We calculated the volume per atom, formation energy and density of 8 crystals of space group R3m with PET-OMAD-S in UPET 0.3.1, and the table summarizes the results.

```
crystal       volume per atom (Å³)  formation energy (eV/atom)  density (g/cm³)
Ga4InSb5                      29.7                     −0.1024              5.6
Ga4In3Sb4As3                  28.4                     −0.1409              5.6
CuAgBr2                       24.9                     −0.3221              5.5
AlCdAsSe                      25.1                     −0.4954              4.8
Ga4In3P7                      22.4                     −0.2852              4.5
Ga7AsP6                       20.5                     −0.3861              4.3
Si6SnC7                       11.1                     −0.0390              4.0
Al3Ga4P7                      20.3                     −0.4724              3.4
```

The volume per atom and the density tend to go together in this table: a larger volume per atom usually comes with a higher density. Compare AlCdAsSe with CuAgBr2. Although AlCdAsSe has the larger volume per atom (25.1 Å³ versus 24.9 Å³), its density of 4.8 g/cm³ is lower than the 5.5 g/cm³ of CuAgBr2.

It helps to keep one relation in mind: density equals mean atomic mass over volume per atom. For masses in u and volumes in Å³, the result times 1.6605 is the density in g/cm³. The mean density is 4.1 g/cm³ for the 3 crystals that contain phosphorus and 5.1 g/cm³ for all others.